For 12 crystals that contain nitrogen I ran PW91 calculations in VASP. The table shows the resulting degree of spin polarisation near the Fermi level, net spin moment per atom and density of states near the Fermi level. For the structures I used PBE relaxations done in advance, with a different method from the one used here. I didn't compute the mean atomic mass. It is simply worked out from the formula.

```
crystal      structure  mean atomic mass (u)  degree of spin polarisation (%)  net moment per atom (μB)  DOS within 0.2 eV of the Fermi level (states/eV per atom)
Hf4Cr2CN         P-3m1                 105.5                                0                     0.568                                                        0.6
Hf3V2N5           Immm                  70.7                               31                     0.291                                                        0.5
TiWCN             P3m1                  64.4                                4                     0.126                                                        0.5
Sc2Ni2I3N3       P-6m2                  63.0                               27                     0.133                                                        0.3
Sc2Ni2Br3N3      P-6m2                  48.9                               25                     0.213                                                        0.4
V3Ga2Fe3N2       P-4m2                  48.8                               27                     0.327                                                        0.8
V3Mn3Ga2N2       P-4m2                  48.5                                1                     0.361                                                        0.9
Ti4Cr2CN         P-3m1                  40.2                                2                     0.521                                                        0.7
Ti4CrN5           R-3m                  31.3                                1                     0.201                                                        0.4
Sc2CoSiN4        P-6m2                  29.1                               15                     0.165                                                        0.8
Sc2MnSiN4        P-6m2                  28.6                               43                     0.531                                                        0.3
Sc2CrSiN4        P-6m2                  28.3                               14                     0.393                                                        0.4
```

The net spin moment per atom ranges from 0.126 μB for TiWCN up to 0.568 μB for Hf4Cr2CN. The mean atomic mass tells you little about the net spin moment per atom in this table. I don't see a consistent pattern. The 4 crystals that contain chromium have a mean net spin moment per atom of 0.421 μB, the others one of 0.268 μB. Sc2CoSiN4 and Sc2MnSiN4 are a good example that a similar mean atomic mass doesn't mean a similar net spin moment per atom. The mean atomic mass values are 29.1 u and 28.6 u, the net spin moment per atom values 0.165 μB and 0.531 μB.